This page gives calculated shear modulus, minimum optical phonon frequency and bulk modulus for 18 crystals of four elements. The calculations were done in VASP at the PBE level. The mean atomic mass is not a calculated result. It follows directly from the formula.

| crystal | structure | shear modulus (GPa) | mean atomic mass (u) | min. optical phonon at Γ (cm⁻¹) | bulk modulus (GPa) |
|---|---|---|---|---|---|
| Ir2RuWO8 | Cmmm | 89.71 | 66.45 | -85 | 259.9 |
| ScAlGaN3 | P3m1 | 128.89 | 30.61 | 125 | 214.8 |
| TiAlWMo | F-43m | 40.83 | 88.66 | 125 | 192.6 |
| AlInCu2O4 | P2/m | 53.09 | 41.61 | 58 | 141.1 |
| K2TaBiO6 | Fm-3m | 94.91 | 56.41 | 69 | 133.1 |
| Ba2MgWO6 | Fm-3m | 72.68 | 57.88 | 112 | 121.6 |
| NaLiBi2O6 | R3 | 56.09 | 54.39 | 146 | 85.9 |
| LiScBi2O7 | C2 | 35.06 | 52.90 | 62 | 78.6 |
| CuSnPF | P4/mmm | 34.32 | 58.06 | -43 | 66.9 |
| Al3Ga2Sb2As3 | Cm | 34.38 | 68.87 | 56 | 55.9 |
| AlGaSbAs | Pmm2 | 33.29 | 73.35 | 67 | 54.4 |
| MgCd2SeS2 | P3m1 | 17.07 | 65.37 | 40 | 50.7 |
| HgSiBiN | P3m1 | 14.76 | 112.92 | 33 | 50.5 |
| Hg4TeSeS2 | P3m1 | 13.10 | 134.13 | 18 | 42.2 |
| Si2SnCO8 | C2 | 32.37 | 26.24 | 103 | 34.4 |
| NaLaBiI | P4/mmm | 17.17 | 124.44 | 30 | 31.3 |
| CsRbGa2S4 | C2 | 6.68 | 60.76 | 22 | 13.3 |
| CsRbSnCl6 | F-43m | 4.69 | 61.09 | 25 | 9.2 |

The bulk modulus ranges from 9.2 GPa for CsRbSnCl6 up to 259.9 GPa for Ir2RuWO8. On the whole, the shear modulus and the bulk modulus go up together: a higher shear modulus tends to come with a higher bulk modulus. Ba2MgWO6 and TiAlWMo go the other way. Although the shear modulus of Ba2MgWO6 (72.68 GPa) is higher than that of TiAlWMo (40.83 GPa), the bulk modulus of Ba2MgWO6 (121.6 GPa) is lower than that of TiAlWMo (192.6 GPa). Si2SnCO8 and MgCd2SeS2 are a further case. With a shear modulus of 32.37 GPa against 17.07 GPa, Si2SnCO8 has the higher shear modulus, and still its bulk modulus is lower: 34.4 GPa for Si2SnCO8, 50.7 GPa for MgCd2SeS2. Looking at the 3 crystals that contain tungsten, their bulk modulus averages 191.4 GPa. The other crystals average 70.8 GPa. A negative value in the phonon table marks an imaginary frequency, which means the structure is not stable in this form.